Results for distance to the site's neighbours and change in volume per atom of point defects in crystals that contain indium

For 9 point defects in crystals that contain indium, the distance to the site's neighbours and change in volume per atom were calculated with SevenNet-l3i5 using SevenNet, and the values are given below.

```
crystal,crystal structure,defect,mean distance to neighbours (Å),change in volume (%)
In2O3,R-3c,25% Si,1.8382,-6.69
CuInS2,I-42d,25% Si,2.2216,-4.57
GaIn2P3,I-4m2,"O-doped, cell of 30 atoms",2.3255,-2.89
InCuSe2,I-42d,"Ru-doped, cell of 32 atoms",2.4257,-2.23
In2TeC,R3m,12.5% Zn,2.2214,-0.28
AlInAs2,P-4m2,12.5% Sn,2.6828,0.29
AlInAsP,R3m,"Si-doped, cell of 32 atoms",2.5397,0.75
MgIn2S4,I4_1/amd,"As-doped, cell of 28 atoms",2.6660,1.08
InCu7O4,P2/m,"F-doped, cell of 24 atoms",2.6202,1.92
```

The smallest distance to the site's neighbours was calculated for In2O3 with 25% Si and the largest for AlInAs2 with 12.5% Sn, with values of 1.8382 Å and 2.6828 Å respectively. A tendency is seen for the change in volume per atom to rise with the distance to the site's neighbours: a larger distance to the site's neighbours mostly goes with a larger change in volume per atom.

Against the trend, a larger distance to the site's neighbours is found for O-doped GaIn2P3 than for In2TeC with 12.5% Zn (2.3255 Å and 2.2214 Å), whereas the change in volume per atom of O-doped GaIn2P3 is smaller: −2.89 %, compared with −0.28 %. The distance to the site's neighbours of CuInS2 with 25% Si, 2.2216 Å, is close to that of In2TeC with 12.5% Zn, 2.2214 Å. The change in volume per atom, however, is −4.57 % for CuInS2 with 25% Si and −0.28 % for In2TeC with 12.5% Zn.